# Calculated density, formation energy and mean nearest-neighbour distance of crystals that contain silicon

The data set covers 6 crystals that contain silicon. Their density, formation energy and mean nearest-neighbour distance are computed values, from LDA calculations run in CP2K. The column giving mean atomic mass is obtained from each formula and is not an outcome of the calculations.

```
crystal	density (g/cm³)	formation energy (eV/atom)	mean nearest-neighbour distance (Å)	mean atomic mass (u)
CaSiSnO5 (C2/c)	4.69	-2.77	1.779	33.4
Zr10SiSb6As (P-31m)	8.02	-0.93	2.792	97.0
Si3Ge5 (P-43m)	4.45	0.02	2.381	55.9
Si7Ge3Sn2 (Cm)	4.11	0.10	2.392	54.3
Si2C (Cm)	2.90	0.24	1.846	22.7
Si4C (R-3m)	2.69	0.30	2.060	24.9
```

There is a broad tendency for a larger mean nearest-neighbour distance to go with a higher mean atomic mass. Si7Ge3Sn2 and Si3Ge5 go against this tendency. The mean nearest-neighbour distance of Si7Ge3Sn2 is larger (2.392 Å compared with 2.381 Å), but its mean atomic mass, at 54.3 u, is lower than the 55.9 u of Si3Ge5. Of the crystals listed, CaSiSnO5 has the smallest mean nearest-neighbour distance (1.779 Å) and Zr10SiSb6As the largest (2.792 Å).